# Results for crystals of space group P-3m1: Young's modulus and product of resistivity and mean free path

For 6 crystals of space group P-3m1, the Young's modulus and product of resistivity and mean free path given here were obtained from calculations with PBEsol, performed in Quantum ESPRESSO.

| crystal | Young's modulus (GPa) | resistivity × mean free path (×10⁻¹⁶ Ω m²) |
|---|---|---|
| CaAl2Si2 | 102 | 49.88 |
| SrAl2Si2 | 97 | 57.36 |
| HfNbC2 | 386 | 12.94 |
| Al3NiCu2 | 164 | 12.04 |
| Al3NiRu2 | 300 | 14.96 |
| HfTaC2 | 414 | 12.71 |

The largest product of resistivity and mean free path in the table belongs to SrAl2Si2, with 57.36 ×10⁻¹⁶ Ω m². The smallest product of resistivity and mean free path is that of Al3NiCu2, with 12.04 ×10⁻¹⁶ Ω m². The product of resistivity and mean free path and the Young's modulus vary largely in opposite directions: a larger product of resistivity and mean free path usually coincides with a lower Young's modulus. A counterexample is provided by HfNbC2 and Al3NiCu2. With a product of resistivity and mean free path of 12.94 ×10⁻¹⁶ Ω m², HfNbC2 exceeds the 12.04 ×10⁻¹⁶ Ω m² of Al3NiCu2 in this respect, yet its Young's modulus is higher: 386 GPa, as opposed to 164 GPa for Al3NiCu2.